# Computed distance to the site's neighbours and change in volume per atom, point defects in crystals that contain indium

Listed below are 14 point defects in crystals that contain indium with their distance to the site's neighbours and change in volume per atom. All values were calculated with PBEsol, using VASP 6.6.1.

```
crystal,crystal structure,defect,mean distance to neighbours (Å),change in volume (%)
Zn2In2CdO6,R3m,16.7% Ga,1.876,0.00
InAlN2,P3m1,"C-doped, cell of 36 atoms",2.043,0.56
GaInO3,R3c,25% Mo,2.098,-0.05
In2CS,R3m,7.14% Hg,2.261,0.39
In2O3,R-3c,"Pb-doped, cell of 30 atoms",2.295,1.86
MgIn4CdO8,F-43m,6.25% F,2.369,1.96
GaInAsN,Pmm2,"25% Si, −2% biaxial strain in the (100) plane",2.417,-2.88
AlIn3As2P2,Pmm2,16.7% Hg,2.570,-0.41
GaIn2P3,P3m1,8.33% Ge,2.574,0.78
InAs,I-4m2,"6.25% Cd, −3% biaxial strain in the (001) plane",2.594,-0.13
InSb,wurtzite,"Al-doped, cell of 36 atoms",2.699,-0.96
In7Pt3,Im-3m,"Mg-doped, cell of 40 atoms",2.777,-0.39
Ga4In2Sb5As,Pm,"Pb-doped, cell of 24 atoms",2.876,1.60
La4InTe3,I4/mmm,"Pb-doped, cell of 32 atoms",3.219,0.18
```

The distance to the site's neighbours and the change in volume per atom appear unrelated across this table. The change in volume per atom ranges from -2.88 % for GaInAsN with 25% Si to 1.96 % for MgIn4CdO8 with 6.25% F.